The table lists the minimum direct gaps of 8 crystals of space group I-42d that contain phosphorus, calculated with HSE06 in VASP. Before these calculations, PBEsol relaxes the crystal structures. We obtain the mean atomic mass from the formula, not from the calculations.

| crystal | minimum direct gap (eV) | mean atomic mass (u) |
|---|---|---|
| LiPN2 | 6.00 | 16.48 |
| CuPN2 | 3.57 | 30.63 |
| Al2AsP | 2.17 | 39.96 |
| Ga2AsP | 2.13 | 61.34 |
| ZnSnP2 | 1.76 | 61.51 |
| Ga2SbP | 1.73 | 73.05 |
| In2AsP | 0.93 | 83.88 |
| Ga2BiP | 0.54 | 94.85 |

The minimum direct gap ranges from 0.54 eV for Ga2BiP to 6.00 eV for LiPN2. The order by mean atomic mass is the exact reverse of the order by minimum direct gap. The series Ga2AsP 2.13 eV, Ga2SbP 1.73 eV, Ga2BiP 0.54 eV replaces one element by the next heavier member of its group, and the minimum direct gap decreases each time.